The following table brings together 11 films with (001) faces, with band gap and ionisation energy for each, as calculated with RPBE in the program SIESTA. All values refer to crystal structures that were relaxed beforehand with PBEsol.

```
crystal       crystal structure              film  band gap (eV)  ionisation energy (eV)
KBrO4(001)               I4_1/a             9.8 Å          3.283                   7.177
GeSnO4(001)              P2_1/c             4.9 Å          1.095                   7.069
YNbO4(001)                 P2/c             5.3 Å          4.131                   6.852
ZrO2(001)                P2_1/c            10.4 Å          3.600                   6.605
Al4SiO8(001)               C2/m             7.4 Å          2.506                   6.442
LiAlO2(001)            P4_12_12            14.1 Å          4.056                   6.215
HfO2(001)                rutile             9.6 Å          4.113                   5.616
ZrHfO4(001)                P2/c            10.6 Å          3.320                   5.462
Si3Ge2(001)                C2/m  10.6 Å, H-capped          1.331                   4.768
Ta3N5(001)                 Cmcm            10.2 Å          1.200                   4.298
Mg4ZnO5(001)               Immm             7.5 Å          1.687                   4.051
```

Knowing the band gap of a crystal here says little about its ionisation energy, as the two do not follow each other in any clear way. The largest band gap in the table belongs to YNbO4(001), at 4.131 eV, while GeSnO4(001) sits at the other end with 1.095 eV. Close as KBrO4(001) and ZrHfO4(001) are in band gap (3.283 eV and 3.320 eV), they stand well apart in ionisation energy: 7.177 eV for KBrO4(001), 5.462 eV for ZrHfO4(001).